Crystals of space group Cc that contain sulfur: calculated refractive index at 589 nm, median optical transition energy and extinction coefficient at 193 nm

The table lists the refractive index at 589 nm, median optical transition energy and extinction coefficient at 193 nm of 6 crystals of space group Cc that contain sulfur, which we calculate with PBEsol in GPAW. Unlike the other columns, the mean atomic mass follows directly from the formula.

| crystal | refractive index at 589 nm | median optical transition energy (eV) | extinction coefficient at 193 nm | mean atomic mass (u) |
|---|---|---|---|---|
| Ga2S3 | 2.9 | 5.720 | 2.05 | 47 |
| Cu2GeS3 | 3.1 | 2.268 | 1.74 | 49 |
| GaInS3 | 2.9 | 5.417 | 1.94 | 56 |
| Al2TeSeS | 3.0 | 5.218 | 2.13 | 59 |
| AlGaTeSeS | 3.2 | 4.978 | 2.08 | 67 |
| Ga2TeSeS | 3.5 | 4.712 | 2.05 | 76 |

For the remaining crystals the mean refractive index at 589 nm is 3.0, while for the 3 that contain selenium it is 3.2. Sorting the rows by refractive index at 589 nm shows that the median optical transition energy mostly drops along the way, so a higher refractive index at 589 nm tends to mean a lower median optical transition energy. AlGaTeSeS and Cu2GeS3 go against this tendency: AlGaTeSeS has the higher refractive index at 589 nm (3.2 against 3.1), yet its median optical transition energy is higher, 4.978 eV against 2.268 eV. Whether all of these crystals can be made lies outside what such calculations show, and some are known only on paper.